**Crystals with the fcc structure: Fermi velocity, volume per atom and density**

The rows hold 8 crystals with the fcc structure. Their Fermi velocity, volume per atom and density are calculated values, obtained with LDA in CP2K.

<table>
<tr><th>crystal</th><th>mean Fermi velocity (×10⁵ m/s)</th><th>volume per atom (Å³)</th><th>density (g/cm³)</th></tr>
<tr><td>K</td><td>8.02</td><td>67.14</td><td>0.97</td></tr>
<tr><td>Ca</td><td>3.49</td><td>40.09</td><td>1.66</td></tr>
<tr><td>La</td><td>4.46</td><td>35.01</td><td>6.59</td></tr>
<tr><td>Bi</td><td>13.21</td><td>30.01</td><td>11.56</td></tr>
<tr><td>Sb</td><td>14.07</td><td>26.37</td><td>7.67</td></tr>
<tr><td>Sn</td><td>15.71</td><td>26.05</td><td>7.57</td></tr>
<tr><td>Mo</td><td>5.79</td><td>15.29</td><td>10.42</td></tr>
<tr><td>Co</td><td>3.95</td><td>10.19</td><td>9.60</td></tr>
</table>

The largest volume per atom belongs to K (67.14 Å³), and the smallest volume per atom to Co (10.19 Å³). Sort the rows by density, and the volume per atom mostly falls.

Compare Bi with Sn. The density is 11.56 g/cm³ for Bi and 7.57 g/cm³ for Sn. The volume per atom is 30.01 Å³ and 26.05 Å³. So Bi has the higher density and yet the larger volume per atom. Mean atomic mass decides this case. It is 208.98 u for Bi and 118.71 u for Sn. Density is that mass over the volume per atom, so Bi is denser despite its larger volume per atom.